The table lists the work function and density of states near the Fermi level of 10 films that contain aluminium. All values were calculated with PBEsol+D3(BJ) in GPAW 26.7.0. Before these calculations, the structures were relaxed with a different method, PBEsol.

| crystal | crystal structure | film | work function (eV) | DOS within 0.2 eV of the Fermi level (states/eV per atom) |
|---|---|---|---|---|
| BaAl4(100) | I4/mmm | 6.8 Å | 3.678 | 0.63 |
| Al2Cu(110) | antifluorite | 8.1 Å | 4.530 | 0.47 |
| AlGaAu(110) | half-Heusler | 4.3 Å | 4.544 | 0.46 |
| Sr5Al3Ga2Ge5(11-20) | – | 11 Å, Ga at the surface | 3.812 | 0.46 |
| Mg4AlSb(11-20) | R-3m | 7.0 Å | 3.949 | 0.45 |
| SrAlGe(11-20) | – | 11 Å, Al at the surface | 3.787 | 0.45 |
| AlSb(110) | – | 8 Å, Sb at the surface | 4.894 | 0.40 |
| Al2BiSb(110) | – | 8 Å, Bi at the surface | 4.508 | 0.35 |
| Al5Cu4Ag(010) | Cm | 8.2 Å | 4.669 | 0.33 |
| Al2SbAs(110) | – | 8 Å, As at the surface | 4.897 | 0.25 |

The density of states near the Fermi level is highest for BaAl4(100), at 0.63 states/eV per atom. It is lowest for Al2SbAs(110), at 0.25 states/eV per atom. The density of states near the Fermi level tends to fall as the work function rises. When the work function is larger, the density of states near the Fermi level is mostly lower. An exception is Al2Cu(110). Its work function of 4.530 eV is larger than the 3.787 eV of SrAlGe(11-20). Its density of states near the Fermi level of 0.47 states/eV per atom is higher than the 0.45 states/eV per atom of SrAlGe(11-20). The mean density of states near the Fermi level is 0.36 states/eV per atom for the 4 crystals that contain antimony. It is 0.47 states/eV per atom for the remaining ones.